## Calculated basal-plane product of resistivity and mean free path, electron–phonon coupling constant and c-axis Drude plasma energy for crystals of space group P4/mmm that contain molybdenum

This table holds the basal-plane product of resistivity and mean free path, electron–phonon coupling constant and c-axis Drude plasma energy of 8 crystals of space group P4/mmm that contain molybdenum. The numbers come from PBEsol calculations run in the unnamed plane-wave code.

```
crystal	basal-plane product of resistivity and mean free path (×10⁻¹⁶ Ω m²)	electron–phonon coupling λ	c-axis Drude plasma energy (eV)
CuMo	4.7	0.52	4.7
TaNb2Mo3	6.3	0.27	7.6
Ta2VMo3	6.4	0.29	7.3
NbWMo2	7.4	0.25	7.8
Ti2NiMo	7.8	0.56	4.0
TiMo5	8.0	0.24	6.1
HfMoSi4	12.5	0.43	3.3
TiMoGe4	13.1	0.32	3.4
```

Compare the c-axis Drude plasma energy and electron–phonon coupling constant columns. Mostly, where the c-axis Drude plasma energy is higher, the electron–phonon coupling constant is smaller. Compare CuMo (c-axis Drude plasma energy 4.7 eV, electron–phonon coupling constant 0.52) with TiMoGe4 (c-axis Drude plasma energy 3.4 eV, electron–phonon coupling constant 0.32). CuMo has the higher c-axis Drude plasma energy, yet the larger electron–phonon coupling constant.